We used VASP with optB86b-vdW to calculate the density of states near the Fermi level and work function of 9 films with (001) faces. The table shows the values. Before these calculations, the structures were relaxed with PBE.

```
crystal	crystal structure	film	DOS within 0.2 eV of the Fermi level (states/eV per atom)	work function (eV)
FeB(001)	Pnma	8.0 Å	0.687	4.907
NiSi(001)	P2_13	9.0 Å	0.340	4.896
TiTa2(001)	–	10 Å, Ti at the surface	1.409	3.474
Cu(001)	–	11 Å, Cu at the surface	0.334	4.661
PtIrSi2(001)	P2_1/m	18.3 Å	0.240	4.914
TiPd(001)	Pmma	9.8 Å	1.233	4.112
Nb(001)	bcc	16.5 Å	1.351	3.794
CoNiSi2(001)	P2_1	8.9 Å	0.511	4.856
PdSe2(001)	Pa-3	6.2 Å	0.254	5.280
```

At 5.280 eV, the work function of PdSe2(001) is the largest in the set. The work function of TiTa2(001) is the smallest, at 3.474 eV. Where the work function is larger, the density of states near the Fermi level is usually lower.

Compare FeB(001) and Cu(001). The work function is 4.907 eV for FeB(001) and 4.661 eV for Cu(001). The density of states near the Fermi level of FeB(001), 0.687 states/eV per atom, is nevertheless higher than that of Cu(001), 0.334 states/eV per atom. For the 3 crystals that contain silicon, the mean work function is 4.889 eV, against 4.371 eV for the rest.